Computed change in volume per atom, distance to the site's neighbours and density of states near the Fermi level for point defects in crystals that contain aluminium

For 15 point defects in crystals that contain aluminium, the table gives the change in volume per atom, distance to the site's neighbours and density of states near the Fermi level as obtained from HISS calculations carried out with the unnamed plane-wave code.

```
crystal    crystal structure                      defect  change in volume (%)  mean distance to neighbours (Å)  DOS within 0.4 eV of the Fermi level (states/eV per atom)
AlCo               CsCl type  Pb-doped, cell of 32 atoms                 3.032                            2.509                                                       0.33
AlGa8Ni6                 R-3  Zn-doped, cell of 30 atoms                 0.073                            2.438                                                       0.20
Ta4AlC3             P6_3/mmc                    12.5% Ti                -1.409                            2.176                                                       0.20
AlCuPt2               P4/mmm  Si-doped, cell of 32 atoms                -0.259                            2.673                                                       0.17
MnAl2Si             P6_3/mmc  Sn-doped, cell of 32 atoms                 1.560                            2.725                                                       0.25
AlP                NiAs type                    6.25% Si                 0.881                            2.565                                                       0.11
TiAl3                 I4/mmm                    4.17% In                 1.477                            2.863                                                       0.27
Nb2Al3Cu            P6_3/mmc                      25% Pd                 0.885                            2.506                                                       0.23
AlRu               CsCl type                    6.25% Gd                 3.688                            2.823                                                       0.37
TaAl4Ir5              P4/mmm  Nb-doped, cell of 40 atoms                 0.011                            2.858                                                       0.14
NbAl3                 I4/mmm  Ni-doped, cell of 36 atoms                -0.445                            2.772                                                       0.26
Al3Ir               P6_3/mmc                    12.5% Co                -1.238                            2.596                                                       0.16
Ba3Al3Ga2           P6_3/mmc  Cu-doped, cell of 32 atoms                -0.222                            2.502                                                       0.33
Al3Ni2                 P-3m1  Sn-doped, cell of 30 atoms                 1.489                            2.728                                                       0.20
Al2Cu                 I4/mcm                    3.12% Ni                -1.110                            2.865                                                       0.27
```

The largest distance to the site's neighbours in the table belongs to Al2Cu with 3.12% Ni (2.865 Å), the smallest to Ta4AlC3 with 12.5% Ti (2.176 Å). Knowing the density of states near the Fermi level of a crystal in this table tells us little about its distance to the site's neighbours.